We ran PBEsol calculations in VASP 6.6.1 for 12 films that contain hafnium, and the table gives their mean nearest-neighbour distance and work function.

```
crystal           crystal structure                     film  mean nearest-neighbour distance (Å)  work function (eV)
Hf3W3S2O10(010)                   –   10 Å, S at the surface                                 2.04                 4.2
HfTiN(100)                     Cmmm                    7.0 Å                                 2.10                 3.6
ZrHfTiN3(010)                  Imm2                    6.7 Å                                 2.14                 2.5
HfMoN2(100)                    Pnnm                    7.5 Å                                 2.15                 4.2
Hf2TiC2O(110)                I4/mmm                    6.8 Å                                 2.15                 3.2
HfN(001)                  rock salt                    6.8 Å                                 2.19                 2.3
Hf4N3(100)                   I4/mmm                   11.2 Å                                 2.19                 2.9
HfTaC2(001)                       –   9 Å, Hf at the surface                                 2.20                 3.4
Zr2Hf2C3N(11-20)               R-3m                    4.9 Å                                 2.23                 3.5
HfSi2(001)                     Cmcm                    7.3 Å                                 2.51                 4.3
Hf2Au(001)                        –  12 Å, Hf at the surface                                 2.91                 4.1
ZrHf(11-20)                       –   8 Å, Hf at the surface                                 2.99                 3.2
```

Knowing the work function of a crystal in this table tells little about its mean nearest-neighbour distance. The largest mean nearest-neighbour distance in the table belongs to ZrHf(11-20), at 2.99 Å. At the other end is Hf3W3S2O10(010), with 2.04 Å.